# Calculated change in volume per atom and distance to the site's neighbours for copper-doped crystals that contain germanium

What follows is a table of 9 copper-doped crystals that contain germanium. The change in volume per atom and distance to the site's neighbours in it were calculated at the PBEsol level with the unnamed code.

```json
[
  {"crystal": "Mg2Ge", "crystal structure": "antifluorite", "defect": "Cu-doped, cell of 48 atoms", "change in volume (%)": -1.0, "mean distance to neighbours (Å)": 2.70},
  {"crystal": "Pt2SiGe", "crystal structure": "Pmc2_1", "defect": "Cu-doped, cell of 32 atoms", "change in volume (%)": -0.6, "mean distance to neighbours (Å)": 2.67},
  {"crystal": "Ni4Pt4Si5Ge3", "crystal structure": "Pm", "defect": "Cu-doped, cell of 32 atoms", "change in volume (%)": 0.7, "mean distance to neighbours (Å)": 2.59},
  {"crystal": "SrNi2Ge", "crystal structure": "P6_3/mmc", "defect": "Cu-doped, cell of 32 atoms", "change in volume (%)": 0.4, "mean distance to neighbours (Å)": 2.45},
  {"crystal": "SiGe", "crystal structure": "zinc blende", "defect": "Cu-doped, cell of 54 atoms", "change in volume (%)": -0.2, "mean distance to neighbours (Å)": 2.34},
  {"crystal": "Ge", "crystal structure": "P6_3/mmc", "defect": "Cu-doped, cell of 32 atoms", "change in volume (%)": -1.2, "mean distance to neighbours (Å)": 2.32},
  {"crystal": "MgGeP2", "crystal structure": "I-42d", "defect": "Cu-doped, cell of 40 atoms", "change in volume (%)": -1.7, "mean distance to neighbours (Å)": 2.30},
  {"crystal": "MgTiGeO5", "crystal structure": "Amm2", "defect": "Cu-doped, cell of 48 atoms", "change in volume (%)": 0.1, "mean distance to neighbours (Å)": 2.14},
  {"crystal": "ZnGeN2", "crystal structure": "Pna2_1", "defect": "Cu-doped, cell of 32 atoms", "change in volume (%)": -0.2, "mean distance to neighbours (Å)": 2.02}
]
```

Of all the entries, Cu-doped MgGeP2 has the smallest change in volume per atom (-1.7 %), while Cu-doped Ni4Pt4Si5Ge3 has the largest (0.7 %). Distance to the site's neighbours and change in volume per atom don't seem to be connected in any obvious way here. With a distance to the site's neighbours of 2.34 Å for Cu-doped SiGe and 2.32 Å for Cu-doped Ge, the two are close in that respect, yet the change in volume per atom is quite different (-0.2 % versus -1.2 %).